Computed Young's modulus and longitudinal speed of sound of crystals of space group Amm2

Listed below are 17 crystals of space group Amm2. For each, the Young's modulus and longitudinal speed of sound were calculated with PBEsol, using VASP.

\begin{tabular}{lrr}
\hline
crystal & Young's modulus (GPa) & longitudinal speed of sound (km/s) \\
\hline
Al4P3N & 127 & 8.018 \\
Al4AsP3 & 113 & 7.228 \\
Si5GeSn2 & 110 & 5.770 \\
Mg2ZnCdO4 & 77 & 5.764 \\
VIn2PO8 & 116 & 5.529 \\
Ba2TiPbO6 & 166 & 5.267 \\
BaTi2SnO6 & 121 & 4.990 \\
Mg2ZnCdSeS3 & 53 & 4.856 \\
MgTaVO6 & 53 & 4.622 \\
Y3BiSe2O4 & 92 & 4.490 \\
Y3BiSeSO4 & 76 & 4.460 \\
AlIn3Sb2P2 & 68 & 4.275 \\
AlGa2InSb4 & 67 & 3.999 \\
ZnCdHg2S4 & 53 & 3.802 \\
Ba2BiSbCl2O4 & 58 & 3.568 \\
CsRbCu2O4 & 35 & 3.546 \\
K2PtI3Br & 14 & 1.996 \\
\hline
\end{tabular}

Crystals with a higher Young's modulus mostly have a higher longitudinal speed of sound as well. This is a tendency, and exceptions occur. Ba2TiPbO6 and Al4AsP3 form an exception. The Young's modulus of Ba2TiPbO6 is 166 GPa, against 113 GPa for Al4AsP3. The longitudinal speed of sound of Ba2TiPbO6 is 5.267 km/s, which is lower than the 7.228 km/s of Al4AsP3. AlIn3Sb2P2 is a further exception. Its Young's modulus is higher than that of Mg2ZnCdSeS3, at 68 GPa against 53 GPa. Its longitudinal speed of sound is nevertheless lower, at 4.275 km/s against 4.856 km/s. The highest longitudinal speed of sound in the table belongs to Al4P3N, at 8.018 km/s. The lowest belongs to K2PtI3Br, at 1.996 km/s. The mean longitudinal speed of sound is 6.263 km/s for the 4 crystals that contain phosphorus. It is 4.395 km/s for the remaining crystals.